Listed below are elastic constant C12 and mean nearest-neighbour distance for 9 crystals of space group R-3m. None of the values is measured, since all come from PBEsol calculations in VASP.

```json
[
  {"crystal": "CdPb3Te4", "C12 (GPa)": 34, "mean nearest-neighbour distance (Å)": 3.1420},
  {"crystal": "Rb2KAu3Sb2", "C12 (GPa)": 11, "mean nearest-neighbour distance (Å)": 3.0473},
  {"crystal": "CsYSe2", "C12 (GPa)": 20, "mean nearest-neighbour distance (Å)": 3.0353},
  {"crystal": "CdPbSe2", "C12 (GPa)": 46, "mean nearest-neighbour distance (Å)": 2.8878},
  {"crystal": "NaSbS2", "C12 (GPa)": 28, "mean nearest-neighbour distance (Å)": 2.7856},
  {"crystal": "CsLuCl4", "C12 (GPa)": 32, "mean nearest-neighbour distance (Å)": 2.7667},
  {"crystal": "SrSi2", "C12 (GPa)": 38, "mean nearest-neighbour distance (Å)": 2.6981},
  {"crystal": "AuIrSe2", "C12 (GPa)": 63, "mean nearest-neighbour distance (Å)": 2.4281},
  {"crystal": "MgZrN2", "C12 (GPa)": 100, "mean nearest-neighbour distance (Å)": 2.2287}
]
```

Where the elastic constant C12 is higher, the mean nearest-neighbour distance is usually smaller. The trend does not hold for CdPb3Te4 relative to CsYSe2. The elastic constant C12 is higher for CdPb3Te4 (34 GPa) than for CsYSe2 (20 GPa). The mean nearest-neighbour distance of CdPb3Te4 (3.1420 Å) is nonetheless larger than that of CsYSe2 (3.0353 Å). Of the crystals listed, CdPb3Te4 has the largest mean nearest-neighbour distance, at 3.1420 Å. The smallest mean nearest-neighbour distance belongs to MgZrN2, at 2.2287 Å.